### Films with (11-20) faces: calculated minimum direct gap and electron affinity

The table lists 19 films with (11-20) faces with their minimum direct gap and electron affinity, calculated with LDA in CP2K.

| crystal | crystal structure | film | minimum direct gap (eV) | electron affinity (eV) |
|---|---|---|---|---|
| MgZn2CdO4(11-20) | P3m1 | 4.9 Å | 1.57 | 4.52 |
| ZnHgSe2(11-20) | R3m | 6.2 Å | 1.20 | 4.36 |
| Ge3Sn2Te5(11-20) | – | 10 Å, Sn at the surface | 0.38 | 4.35 |
| GeSnTeS(11-20) | R3m | 8.3 Å | 0.80 | 4.24 |
| CuCl(11-20) | wurtzite | 7.4 Å | 1.43 | 4.12 |
| GaTlAsP(11-20) | R3m | 4.1 Å | 1.48 | 4.11 |
| AgBr(11-20) | wurtzite | 4.4 Å | 2.03 | 4.05 |
| SnPbTeS(11-20) | R3m | 8.6 Å | 0.88 | 4.00 |
| CsICl2(11-20) | R-3m | 12.0 Å | 2.12 | 4.00 |
| AlGaSbP(11-20) | R3m | 4.1 Å | 1.80 | 3.89 |
| Hg2AsI(11-20) | R3m | 4.5 Å | 2.14 | 3.65 |
| GaAlN2(11-20) | P3m1 | 9.5 Å | 2.42 | 3.64 |
| ScZnAlO4(11-20) | R3m | 4.9 Å | 2.52 | 3.61 |
| Cd2TeSe(11-20) | P3m1 | 4.5 Å | 2.28 | 3.55 |
| MgZnSeS(11-20) | P3m1 | 6.1 Å | 2.61 | 3.53 |
| Al2CS(11-20) | R3m | 3.4 Å | 2.07 | 2.78 |
| SiGe(11-20) | wurtzite | 5.8 Å, H-capped | 2.55 | 2.76 |
| Si2Ge(11-20) | P3m1 | 3.9 Å, H-capped | 2.16 | 2.75 |
| LaCuO2(11-20) | R-3m | 7.7 Å | 2.13 | 1.88 |

Crystals with a larger minimum direct gap mostly have a smaller electron affinity. The tendency does not hold for ScZnAlO4(11-20) and LaCuO2(11-20). Although ScZnAlO4(11-20) has the larger minimum direct gap, 2.52 eV compared with 2.13 eV, its electron affinity of 3.61 eV is larger than the 1.88 eV of LaCuO2(11-20).

Another exception is MgZn2CdO4(11-20) compared with SnPbTeS(11-20). Although MgZn2CdO4(11-20) has the larger minimum direct gap, 1.57 eV against 0.88 eV for SnPbTeS(11-20), it has a larger electron affinity: 4.52 eV against 4.00 eV. Averaged over the 3 crystals that contain tin, the electron affinity is 4.20 eV. For the remaining crystals the mean is 3.58 eV. The minimum direct gap is 2.03 eV for AgBr(11-20) and 2.07 eV for Al2CS(11-20), nearly the same. The electron affinity, however, is 4.05 eV for AgBr(11-20) and 2.78 eV for Al2CS(11-20).